The table lists the mean nearest-neighbour distance, elastic constant C11 and minimum optical phonon frequency of 12 crystals that contain arsenic. The values were calculated with PET-OMat-S in UPET 0.3.1.

```
crystal       structure  mean nearest-neighbour distance (Å)  C11 (GPa)  min. optical phonon at Γ (cm⁻¹)
GaCu4AsO8         I-4m2                                 1.85     260.66                             99.9
VFeAs2            P-3m1                                 2.44     155.72                            182.7
Fe6GeAs            R-3m                                 2.45     266.90                            125.2
Al3In2As3P2         R3m                                 2.46     114.28                             37.6
AlGa2As3           P3m1                                 2.49     121.15                             54.7
Al3Ga2Sb2As3        R3m                                 2.54      99.20                             38.3
GaBiAsP            P3m1                                 2.56      85.99                             31.2
Hf3As2S3          P-62m                                 2.59     221.34                             78.3
KMoAsCl2          P-6m2                                 2.60      62.32                             75.2
CaMnBiAs         I4/mmm                                 2.87      83.99                             39.7
LaMnBiAs         I4/mmm                                 2.89     113.08                             54.4
GaIn4Sb4As         R-3m                                 2.94      68.26                             24.4
```

GaIn4Sb4As has the largest mean nearest-neighbour distance in the table (2.94 Å). The smallest belongs to GaCu4AsO8 (1.85 Å). Crystals with a higher elastic constant C11 mostly have a smaller mean nearest-neighbour distance. The tendency does not hold for Hf3As2S3 and Al3In2As3P2. The elastic constant C11 of Hf3As2S3 is higher: 221.34 GPa against 114.28 GPa. But its mean nearest-neighbour distance is larger: 2.59 Å against 2.46 Å. The elastic constant C11 of LaMnBiAs, 113.08 GPa, is higher than the 85.99 GPa of GaBiAsP. Even so, the mean nearest-neighbour distance of LaMnBiAs is larger, at 2.89 Å compared with 2.56 Å for GaBiAsP. This is also an exception.